Films with (100) faces: work function and surface energy

The table below lists the work function and surface energy of 12 films with (100) faces, calculated with PBEsol in the unnamed code.

```
crystal	crystal structure	film	work function (eV)	surface energy (J/m²)
RuB2(100)	Pmmn	18.5 Å	5.11	2.903
Ta6Nb(100)	C2/m	5.1 Å	4.18	2.858
Nb8Sn(100)	I4/mmm	9.8 Å	3.94	2.749
Ni2PtRu3(100)	Pmma	3.7 Å	5.17	2.702
Fe3Ni2Pt(100)	Pmma	7.3 Å	4.87	2.667
Al4CoNiRu2(100)	I4/mmm	10.4 Å	4.87	2.322
ThPt2B2C(100)	I4/mmm	3.8 Å	4.47	2.047
ThOsSi3(100)	I4mm	6.3 Å	4.17	1.726
YPd2Ge2(100)	I4/mmm	4.2 Å	4.50	1.361
Gd2CuO4(100)	I4/mmm	5.8 Å	4.35	1.306
Ca2CuCl2O2(100)	I4/mmm	5.7 Å	4.72	0.946
Li2InSbSe4(100)	I-4m2	13.9 Å	4.84	0.272
```

No clear connection between surface energy and work function appears in these data. With almost equal surface energy, 2.749 J/m² for Nb8Sn(100) and 2.702 J/m² for Ni2PtRu3(100), the two differ clearly in work function: 3.94 eV against 5.17 eV.